Calculated shear modulus and elastic constant C13 for crystals of three elements

Here are 9 crystals of three elements with their shear modulus and elastic constant C13, calculated with MACE-MPA-0 using MACE 0.3.16. Keep in mind that the mean atomic mass comes from the formula, not from the calculations.

| crystal | structure | mean atomic mass (u) | shear modulus (GPa) | C13 (GPa) |
|---|---|---|---|---|
| TiTa3Ru2 | P4/mmm | 132.1 | 60.05 | 172.35 |
| Y2CuO4 | I4/mmm | 43.6 | 56.57 | 69.64 |
| AlAgTe2 | R3m | 97.5 | 8.64 | 27.03 |
| In4NiCu | I422 | 96.9 | 23.83 | 49.50 |
| Na2TeO | P31m | 47.4 | 9.31 | 9.30 |
| Cu4AsP | P4mm | 60.0 | 25.56 | 97.26 |
| TaAlN2 | P-3m1 | 59.0 | 151.07 | 101.01 |
| MgSeO | R3m | 39.8 | 20.07 | 44.63 |
| Al7As3P4 | R3m | 38.4 | 39.88 | 53.89 |

TiTa3Ru2 has the highest elastic constant C13 in the table, at 172.35 GPa, and Na2TeO the lowest, at 9.30 GPa. On the whole, the shear modulus rises with the elastic constant C13 in this table. TiTa3Ru2 and TaAlN2 go the other way. The elastic constant C13 is 172.35 GPa for TiTa3Ru2 and 101.01 GPa for TaAlN2, so higher for TiTa3Ru2, but the shear modulus of TiTa3Ru2 is lower, 60.05 GPa against 151.07 GPa. The 3 crystals that contain oxygen have a mean elastic constant C13 of 41.19 GPa, and the others one of 83.51 GPa.